Table of volume per atom, minimum direct gap and effective hole mass for crystals that contain selenium

The table lists the volume per atom, minimum direct gap and effective hole mass of 6 crystals that contain selenium, calculated with r2SCAN-L in VASP 6.6.1.

```
crystal           volume per atom (Å³)  minimum direct gap (eV)  hole mass (mₑ)
AlAg2BSe4 (I-4)                   22.0                     1.64           0.829
AlAu2BSe4 (I-4)                   21.9                     0.55           0.768
GeSe2 (P4_12_12)                  27.9                     1.61           0.698
Na2AlBSe4 (I-4)                   22.8                     3.12           0.559
CsYSe2 (R-3m)                     32.3                     2.74           0.517
CsScSe2 (R-3m)                    29.1                     2.21           0.449
```

The largest effective hole mass belongs to AlAg2BSe4 (0.829 mₑ), the smallest effective hole mass to CsScSe2 (0.449 mₑ). Where the effective hole mass is larger, the volume per atom is mostly smaller. AlAg2BSe4 is an exception: its effective hole mass is larger than that of AlAu2BSe4 (0.829 mₑ against 0.768 mₑ), yet its volume per atom is larger (22.0 Å³ against 21.9 Å³). Averaged over the 3 crystals that contain boron, the effective hole mass is 0.719 mₑ. Over the others it is 0.555 mₑ.